## Oxygen vacancies in crystals that contain oxygen: maximum gap near the Fermi level and maximum atomic spin moment

We use the unnamed code with HSE06 to calculate the maximum gap near the Fermi level and maximum atomic spin moment of 7 oxygen vacancies in crystals that contain oxygen. The table shows the results. For the geometry, we rely on a prior relaxation with PBEsol.

| crystal | crystal structure | defect | max. gap near the Fermi level (eV) | max. spin moment of an atom (μB) |
|---|---|---|---|---|
| MgCoGeO4 | Imma | O vacancy (next to 1 Co, 1 Ge and 2 Mg), cell of 27 atoms | 2.30 | 2.497 |
| Ba2ZrTiO6 | Fm-3m | O vacancy, cell of 39 atoms | 2.15 | 0.167 |
| TiO2 | P4_2/mnm | O vacancy, −1% biaxial strain in the (001) plane, cell of 47 atoms | 2.64 | 0.277 |
| Nb2O5 | – | O vacancy (site 4 of 5), sheet, cell of 27 atoms | 3.60 | 0.704 |
| Fe2TeSO8F2 | C2 | O vacancy (site 3 of 4), cell of 27 atoms | 2.52 | 4.050 |
| Ba2LaNbO6 | I4/m | O vacancy (6-fold site), cell of 39 atoms | 2.93 | 0.184 |
| V2Mn2O7 | C2/m | O vacancy (3-fold site), cell of 32 atoms | 0.22 | 4.000 |

In this table, the maximum atomic spin moment and the maximum gap near the Fermi level show no clear relation. Of all the crystals here, the O vacancy in Nb2O5 shows the largest maximum gap near the Fermi level, at 3.60 eV, while the O vacancy in V2Mn2O7 shows the smallest maximum gap near the Fermi level, at 0.22 eV.